**Work function and density of states near the Fermi level computed for films that contain carbon**

Calculations with PBE in GPAW yielded the work function and density of states near the Fermi level of 12 films that contain carbon, which are listed below.

```json
[
  {"crystal": "Ta2SeC(11-20)", "crystal structure": "P-6m2", "film": "6.4 Å", "work function (eV)": 4.0, "DOS within 0.2 eV of the Fermi level (states/eV per atom)": 0.51},
  {"crystal": "Nb2VCN2(001)", "crystal structure": "I4/mmm", "film": "13.4 Å", "work function (eV)": 3.1, "DOS within 0.2 eV of the Fermi level (states/eV per atom)": 0.56},
  {"crystal": "CaC2(001)", "crystal structure": "Cmcm", "film": "7.1 Å", "work function (eV)": 2.1, "DOS within 0.2 eV of the Fermi level (states/eV per atom)": 0.24},
  {"crystal": "LuNi2B2C(100)", "crystal structure": "I4/mmm", "film": "5.2 Å", "work function (eV)": 4.2, "DOS within 0.2 eV of the Fermi level (states/eV per atom)": 0.55},
  {"crystal": "TiC(001)", "crystal structure": "rock salt", "film": "10.8 Å", "work function (eV)": 4.6, "DOS within 0.2 eV of the Fermi level (states/eV per atom)": 0.15},
  {"crystal": "Ta4WC5(100)", "crystal structure": "I4/m", "film": "14.1 Å", "work function (eV)": 3.9, "DOS within 0.2 eV of the Fermi level (states/eV per atom)": 0.35},
  {"crystal": "VWCN(11-20)", "crystal structure": "R3m", "film": "6.1 Å", "work function (eV)": 4.3, "DOS within 0.2 eV of the Fermi level (states/eV per atom)": 0.50},
  {"crystal": "LiC6(10-10)", "crystal structure": "P6/mmm", "film": "11.2 Å", "work function (eV)": 5.2, "DOS within 0.2 eV of the Fermi level (states/eV per atom)": 0.29},
  {"crystal": "Ta3V2MoC6(11-20)", "crystal structure": "–", "film": "9 Å, Mo at the surface", "work function (eV)": 4.3, "DOS within 0.2 eV of the Fermi level (states/eV per atom)": 0.47},
  {"crystal": "GePb3C2(11-20)", "crystal structure": "P3m1", "film": "6.0 Å", "work function (eV)": 3.6, "DOS within 0.2 eV of the Fermi level (states/eV per atom)": 0.23},
  {"crystal": "Nb3CN2(010)", "crystal structure": "Immm", "film": "6.6 Å", "work function (eV)": 3.2, "DOS within 0.2 eV of the Fermi level (states/eV per atom)": 0.63},
  {"crystal": "Sc2BC2(110)", "crystal structure": "–", "film": "9 Å, Sc at the surface", "work function (eV)": 3.3, "DOS within 0.2 eV of the Fermi level (states/eV per atom)": 0.32}
]
```

The density of states near the Fermi level ranges from 0.15 states/eV per atom for TiC(001) to 0.63 states/eV per atom for Nb3CN2(010). We find no systematic dependence of the density of states near the Fermi level on the work function among these crystals. The mean density of states near the Fermi level is 0.56 states/eV per atom for the 3 crystals that contain nitrogen and 0.35 states/eV per atom for the rest of the set.